Sulfur vacancies: maximum shift of a host atom, gap between filled and empty levels and defect formation energy

The table below lists the maximum shift of a host atom, gap between filled and empty levels and defect formation energy of 14 sulfur vacancies, all calculated with r2SCAN+rVV10 in the unnamed plane-wave code.

```
crystal,crystal structure,defect,max. shift of a host atom (Å),gap between filled and empty levels (eV),defect formation energy (eV)
MoS2,P6_3/mmc,"S vacancy, +0.75% biaxial strain in the (0001) plane, cell of 23 atoms",0.04,0.28,1.77
MoTeS,Cm,"S vacancy (site 2 of 3), cell of 26 atoms",0.07,0.47,3.26
Zn2SeS,P3m1,"S vacancy (site 1 of 2), cell of 31 atoms",0.71,1.86,4.28
Zn4SeS3,P3m1,"S vacancy (site 3 of 3), cell of 31 atoms",0.71,1.44,4.32
PbSnS2,Amm2,"S vacancy (5-fold site), cell of 23 atoms",0.47,0.33,2.47
Cd4PbS5,C2/m,"S vacancy (next to 6 Cd), cell of 29 atoms",0.48,0.74,3.55
SnS2,CdI2 type,"S vacancy, +1.6% biaxial strain in the (0001) plane, cell of 26 atoms",0.66,0.81,1.35
ZnCdSeS,Pmm2,"S vacancy, +0.75% biaxial strain in the (100) plane, cell of 31 atoms",0.70,1.93,3.30
W2Se3S,P3m1,"S vacancy, cell of 23 atoms",0.05,0.50,3.88
GeSnSeS,Pm,"S vacancy (next to 2 Ge and 1 Sn), cell of 31 atoms",0.75,0.60,2.52
Mo2TeS3,P3m1,"S vacancy (site 2 of 3), cell of 23 atoms",0.08,0.00,3.62
Y2CS,R-3m,"S vacancy, cell of 27 atoms",0.03,0.02,5.18
SnPbTeS,R3m,"S vacancy, cell of 27 atoms",0.13,0.22,2.38
CdHgS2,R3m,"S vacancy (next to 1 Cd and 3 Hg), cell of 27 atoms",0.69,1.34,1.82
```

The largest gap between filled and empty levels belongs to the S vacancy in ZnCdSeS (1.93 eV) and the smallest to the S vacancy in Mo2TeS3 (0.00 eV). Where the gap between filled and empty levels is larger, the maximum shift of a host atom tends to be larger too. The trend does not hold for the S vacancy in MoS2 and the S vacancy in Mo2TeS3. The gap between filled and empty levels of the S vacancy in MoS2 (0.28 eV) exceeds that of the S vacancy in Mo2TeS3 (0.00 eV), while the maximum shift of a host atom of the S vacancy in MoS2 (0.04 Å) is smaller than the 0.08 Å of the S vacancy in Mo2TeS3. The defects are neutral, and their energies refer to atoms exchanged with the pure elements.